Results for point defects in crystals that contain antimony: substitution energy, distance to the site's neighbours and change in volume per atom

The table lists substitution energy, distance to the site's neighbours and change in volume per atom for 13 point defects in crystals that contain antimony. I calculated every value with PET-OMAD-S, running UPET.

```
crystal,crystal structure,defect,substitution energy (eV),mean distance to neighbours (Å),change in volume (%)
Cu3SbSe4,I-42m,"Ti-doped, cell of 32 atoms",-2.2,2.422,-1.78
InAlSb2,R3m,"S-doped, cell of 28 atoms",-0.5,2.579,-2.09
Al4Sb3As,P-43m,"Te-doped, cell of 32 atoms",-0.4,2.731,-0.03
Ga2SbAs,R3m,"P-doped, cell of 28 atoms",0.0,2.421,-0.90
NiSb,NiAs type,"Ge-doped, cell of 32 atoms",0.1,2.513,-1.19
SnSb,rock salt,"Bi-doped, cell of 32 atoms",0.2,3.096,0.75
LiZnSb,P6_3mc,"Ga-doped, cell of 24 atoms",0.3,2.789,0.85
CdSnSb2,R3m,"Bi-doped, cell of 28 atoms",0.5,3.010,0.88
Ga3SbAs2,P3m1,"Sn-doped, cell of 24 atoms",0.7,2.581,-0.13
Al3In4Sb7,Cm,"Sn-doped, cell of 42 atoms",0.7,2.753,0.09
Al4Ga4Sb5As3,Cm,"Hg-doped, cell of 32 atoms",0.8,2.685,1.02
AlGa3Sb2P2,Cm,"Sn-doped, cell of 32 atoms",0.9,2.589,-0.05
LiSb,P4/mmm,"Ga-doped, cell of 32 atoms",1.3,3.125,0.85
```

The largest distance to the site's neighbours belongs to Ga-doped LiSb (3.125 Å), while P-doped Ga2SbAs has the smallest (2.421 Å). On the whole, the distance to the site's neighbours rises with the change in volume per atom in this table. Compare Hg-doped Al4Ga4Sb5As3 with Bi-doped SnSb. The change in volume per atom of Hg-doped Al4Ga4Sb5As3 is larger (1.02 % against 0.75 %), and still its distance to the site's neighbours of 2.685 Å is smaller than that of Bi-doped SnSb, which is 3.096 Å. Averaged over the 4 crystals that contain gallium, the distance to the site's neighbours comes to 2.569 Å. For the rest it is 2.780 Å. These are neutral defects. The energies assume the atoms are exchanged with the pure elements.